## Crystals of four elements compared by formation energy, maximum atomic spin moment and band gap on the k-point mesh

Calculations with PBE+U in VASP 6.6.1 gave the formation energy, maximum atomic spin moment and band gap on the k-point mesh of the 9 crystals of four elements in this table. Zero stands for any gap under 0.1 eV.

| crystal | structure | formation energy (eV/atom) | max. spin moment of an atom (μB) | gap on the k-point mesh (eV) |
|---|---|---|---|---|
| CaLiCoF6 | Cc | -3.14 | 3.28 | 2.2 |
| MnAg2C2O6 | P2_1/c | -1.46 | 4.64 | 1.9 |
| Sr4VCoO8 | Pmmn | -2.72 | 2.23 | 0.0 |
| Mn2Ga2Bi2O9 | Pbam | -1.98 | 3.84 | 1.4 |
| CsVZnO4 | Pna2_1 | -2.28 | 0.00 | 3.6 |
| FeRuO2F2 | C2/c | -1.76 | 4.34 | 0.4 |
| Ba4Ti2MnO10 | I4/mmm | -3.14 | 3.50 | 0.0 |
| Sr2MnBiO6 | Fm-3m | -2.30 | 3.56 | 0.0 |
| CrCu2P2O8 | P-1 | -2.07 | 3.72 | 0.5 |

Crystals with a higher formation energy mostly have a larger maximum atomic spin moment. CsVZnO4 and Ba4Ti2MnO10 go against it. Although the formation energy of CsVZnO4 (-2.28 eV/atom) is higher than that of Ba4Ti2MnO10 (-3.14 eV/atom), its maximum atomic spin moment (0.00 μB) is smaller than the 3.50 μB of Ba4Ti2MnO10. With almost equal formation energy, -2.28 eV/atom for CsVZnO4 and -2.30 eV/atom for Sr2MnBiO6, the two still differ clearly in maximum atomic spin moment, 0.00 μB against 3.56 μB.